The effective electron mass and lattice parameter b reported here for 14 crystals of space group Immm that contain oxygen are calculated values. They were obtained with VASP 6.6.1, using LDA.

```
crystal,electron mass (mₑ),b (Å)
Mg4ZnO5,0.352,4.1730
Mg4CdO5,0.339,4.3106
Mg4HgO5,0.335,4.3217
CaMg4O5,0.368,4.3458
Zr2GeO6,0.522,4.9584
Zr2HfO6,0.758,5.0177
Si3GeO8,0.459,5.9439
SiGe3O8,0.310,6.1124
SiGe2SnO8,0.271,6.2209
SiGeSn2O8,0.248,6.3172
Hf2SiSnO8,0.408,6.5482
Hf2GeSnO8,0.356,6.6042
Hf3GeO8,0.556,6.6345
Zr2GeSnO8,0.386,6.6366
```

For the crystals in the table, the lattice parameter b gives no clear indication of the effective electron mass.